I calculated the maximum gap near the Fermi level and defect formation energy of 11 point defects in crystals that contain tantalum with PBEsol in Quantum ESPRESSO 7.5 and list the results in the table below.

```
crystal	crystal structure	defect	max. gap near the Fermi level (eV)	defect formation energy (eV)
YScTa2O8	P2	Y-on-Ta antisite (site 2 of 2), cell of 24 atoms	3.9	4.39
Li2TaNbO6	R3	Li interstitial, cell of 41 atoms	3.1	-0.56
LaTaO4	C2/c	La vacancy, cell of 23 atoms	3.1	14.32
ScTaO4	Pc	Ta-on-Sc antisite, cell of 24 atoms	2.8	3.80
K3Ta2NbB2O12	Amm2	B interstitial, cell of 41 atoms	2.0	2.96
Ta2Cd2O7	Fd-3m	O vacancy (4-fold site), cell of 43 atoms	0.9	3.70
BaLi2Ta2O7	I4/mmm	Ta interstitial, cell of 25 atoms	2.2	2.38
TaNbO5	Pmc2_1	Ta vacancy, cell of 27 atoms	1.9	18.59
Ta3VO10	P-4	Ta vacancy (6-fold site), cell of 27 atoms	1.7	18.11
Ta2O5	Pbam	Ta interstitial, cell of 29 atoms	2.1	13.55
K3Ta2NbO9	P4/mmm	Nb-on-Ta antisite, cell of 30 atoms	1.6	0.70
```

Within this table, the defect formation energy and the maximum gap near the Fermi level appear to be unrelated. I find the largest maximum gap near the Fermi level for the Y-on-Ta antisite in YScTa2O8 and the smallest for the O vacancy in Ta2Cd2O7, at 3.9 eV and 0.9 eV respectively. Here the defects carry no charge, and atoms removed or added are exchanged with the pure elements.